We worked through 6 silicon vacancies in the unnamed code, computing the outward shift of the neighbours, maximum shift of a host atom and defect formation energy of each with r2SCAN, and the results went into the table below.

| crystal | crystal structure | defect | mean outward shift of neighbours (Å) | max. shift of a host atom (Å) | defect formation energy (eV) |
|---|---|---|---|---|---|
| BaPtSi3 | I4mm | Si vacancy (5-fold site), cell of 24 atoms | 0.370 | 0.4 | 0.9 |
| Si3Ge3N8 | Cc | Si vacancy (site 1 of 3), cell of 27 atoms | 0.173 | 0.3 | 11.9 |
| ThOsSi3 | I4mm | Si vacancy (5-fold site), cell of 24 atoms | 0.166 | 0.3 | 1.9 |
| ThLaPt4Si4 | Cmmm | Si vacancy (site 2 of 2), cell of 29 atoms | 0.021 | 0.2 | 2.1 |
| TiSi2 | Cmcm | Si vacancy (8-fold site), cell of 29 atoms | −0.016 | 0.1 | 0.5 |
| Ti3PtSi4 | Pm | Si vacancy (site 3 of 4), cell of 31 atoms | −0.035 | 0.2 | 0.8 |

Of all the crystals, the Si vacancy in BaPtSi3 had the largest outward shift of the neighbours, 0.370 Å, and the Si vacancy in Ti3PtSi4 had the smallest outward shift of the neighbours, −0.035 Å. On the whole, outward shift of the neighbours and maximum shift of a host atom moved together here. Where the outward shift of the neighbours was larger, the maximum shift of a host atom was mostly larger. The Si vacancy in TiSi2 and the Si vacancy in Ti3PtSi4 were among the cases that broke the trend. With −0.016 Å, the Si vacancy in TiSi2 had an outward shift of the neighbours that was larger than the −0.035 Å of the Si vacancy in Ti3PtSi4, and still its maximum shift of a host atom of 0.1 Å was smaller than the 0.2 Å of the Si vacancy in Ti3PtSi4.

Each defect was neutral, and its energy counted atoms as exchanged with the pure elements.